# Results for films that contain tin: work function and density of states near the Fermi level

Using VASP 6.6.1, the work function and density of states near the Fermi level of 13 films that contain tin were calculated with r2SCAN. The results are tabulated below. All structures had previously been relaxed using PBE.

\begin{tabular}{lrrrr}
\hline
crystal & crystal structure & film & work function (eV) & DOS within 0.2 eV of the Fermi level (states/eV per atom) \\
\hline
Si5SnC2(010) & Cm & 8.9 Å & 4.867 & 0.19 \\
Si2Ge2SnC(010) & Cm & 5.5 Å & 4.545 & 0.28 \\
YAuSn(10-10) & P6\_3mc & 8.2 Å & 4.539 & 0.44 \\
AuSn2(100) & Pbca & 3.5 Å & 4.539 & 0.41 \\
CuAg2Sn(100) & Pmn2\_1 & 7.1 Å & 4.485 & 0.31 \\
AuSn4(001) & – & 10 Å, Sn at the surface & 4.459 & 0.43 \\
PtSn4(001) & Ccce & 13.1 Å & 4.367 & 0.45 \\
AlNi2Sn(001) & – & 10 Å, Sn at the surface & 4.243 & 0.50 \\
SnBi(100) & I-4m2 & 9.3 Å & 4.231 & 0.46 \\
Mn3Sn(0001) & P6\_3/mmc & 4.3 Å & 4.216 & 0.79 \\
LaCu2Sn2(100) & P4/nmm & 9.0 Å & 4.116 & 0.51 \\
La2CeSn9(111) & – & 8 Å, La at the surface & 3.861 & 0.73 \\
Sc2Ni2Sn(100) & P4/mbm & 3.6 Å & 3.285 & 0.69 \\
\hline
\end{tabular}

In general, the density of states near the Fermi level is lower where the work function is larger. One exception is given by Mn3Sn(0001) and Sc2Ni2Sn(100), with values of work function of 4.216 eV and 3.285 eV and values of density of states near the Fermi level of 0.79 states/eV per atom and 0.69 states/eV per atom. Here the crystal with the larger work function, Mn3Sn(0001), has the higher density of states near the Fermi level.